This table covers 13 crystals of space group P4/nmm that contain zirconium. It gives their formation energy and volume per atom, calculated with PET-OMat-S. The program was UPET.

```
crystal   formation energy (eV/atom)  volume per atom (Å³)
ZrVSi                         -0.755                16.430
ZrCuSiAs                      -0.612                16.289
ZrAgGe2                       -0.383                18.385
ZrNiP2                        -0.972                14.531
ZrTiGe                        -0.446                18.691
ZrTiAl6                       -0.429                16.623
ZrTl                           0.070                24.258
ZrInCuBi                      -0.111                21.287
LiZr                           0.080                21.707
ZrCd                          -0.125                22.224
ZrCuSiP                       -0.730                15.268
ZrCu                          -0.145                17.486
ZrS                           -1.478                18.083
```

As a rule, the volume per atom is larger where the formation energy is higher. The rule is not strict. Not every pair fits. For ZrCuSiAs the formation energy is -0.612 eV/atom and the volume per atom is 16.289 Å³. For ZrS they are -1.478 eV/atom and 18.083 Å³. The volume per atom of ZrCuSiAs is smaller, although its formation energy is higher.

The mean volume per atom is 15.996 Å³ for the 3 crystals that contain silicon, and 19.328 Å³ for the rest. The volume per atom is largest for ZrTl, 24.258 Å³, and smallest for ZrNiP2, 14.531 Å³.